## Computed minimum direct gap, surface energy and electron affinity for a set of films with (101) faces

For 6 films with (101) faces, the minimum direct gap, surface energy and electron affinity were calculated with PBE, using SIESTA 5.4.2. The results are gathered in the table below.

| crystal | crystal structure | film | minimum direct gap (eV) | surface energy (J/m²) | electron affinity (eV) |
|---|---|---|---|---|---|
| MgZnO2(101) | I4_1/amd | 7.7 Å | 2.0 | 1.426 | 3.68 |
| ZrO2(101) | P4_2/nmc | 8.8 Å | 3.6 | 1.133 | 3.07 |
| BaZn2As2(101) | I4/mmm | 11.7 Å | 0.7 | 0.643 | 3.71 |
| Sc2BiBrO4(101) | P4/mmm | 3.6 Å | 2.9 | 0.544 | 3.41 |
| Bi2SeO2(101) | I4/mmm | 11.2 Å | 1.5 | 0.476 | 3.22 |
| Bi2SO2(101) | I4/mmm | 3.7 Å | 2.1 | 0.388 | 3.45 |

The minimum direct gap ranges from 0.7 eV for BaZn2As2(101) to 3.6 eV for ZrO2(101). Crystals with a larger minimum direct gap tend to have a smaller electron affinity. The tendency is not without exceptions. Compare Bi2SO2(101) with Bi2SeO2(101): the minimum direct gap of Bi2SO2(101), 2.1 eV, is larger than the 1.5 eV of Bi2SeO2(101), and yet the electron affinity of Bi2SO2(101), 3.45 eV, is larger than that of Bi2SeO2(101), 3.22 eV.